### Films with (11-20) faces: band gap, electron affinity and ionisation energy

The table below lists the band gap, electron affinity and ionisation energy of 15 films with (11-20) faces. All values were calculated with optB88-vdW in SIESTA. The structures were not relaxed in these calculations. They had already been relaxed with PBE.

| crystal | crystal structure | film | band gap (eV) | electron affinity (eV) | ionisation energy (eV) |
|---|---|---|---|---|---|
| LiGaSe2(11-20) | R3m | 4.1 Å | 2.65 | 3.631 | 6.28 |
| Si5Ge(11-20) | P3m1 | 3.9 Å, H-capped | 2.22 | 3.072 | 5.29 |
| LiScS2(11-20) | R-3m | 7.4 Å | 1.97 | 3.578 | 5.55 |
| GaInAs2(11-20) | P3m1 | 4.2 Å | 1.78 | 3.668 | 5.45 |
| Cd2TeSe(11-20) | R3m | 6.8 Å | 1.48 | 4.037 | 5.52 |
| AlCuO2(11-20) | P6_3/mmc | 4.3 Å | 1.43 | 3.619 | 5.05 |
| Al2Ga3P5(11-20) | R3m | 7.8 Å | 1.38 | 4.230 | 5.61 |
| Ga2SbAs(11-20) | R3m | 4.2 Å | 1.23 | 3.835 | 5.07 |
| ZnSiN2(11-20) | R3m | 4.6 Å | 1.02 | 4.695 | 5.71 |
| ZrSiC2(11-20) | P6_3mc | 8.3 Å | 0.98 | 2.668 | 3.65 |
| Al5Sb2P3(11-20) | R3m | 8.2 Å | 0.96 | 4.182 | 5.14 |
| SrZn2As2(11-20) | P-3m1 | 8.5 Å | 0.92 | 3.037 | 3.96 |
| AlGa2SbAs2(11-20) | P3m1 | 6.3 Å | 0.40 | 4.651 | 5.05 |
| Sb(11-20) | R-3m | 6.6 Å | 0.39 | 4.430 | 4.82 |
| Bi(11-20) | R-3m | 6.9 Å | 0.23 | 4.259 | 4.49 |

Of all crystals in the table, LiGaSe2(11-20) has the highest ionisation energy, 6.28 eV, while ZrSiC2(11-20) has the lowest ionisation energy, 3.65 eV. When the crystals are compared in pairs, the one with the larger band gap usually also has the higher ionisation energy. The trend does not hold everywhere. Compared with ZnSiN2(11-20), Si5Ge(11-20) has a larger band gap (2.22 eV against 1.02 eV), but its ionisation energy is lower (5.29 eV against 5.71 eV).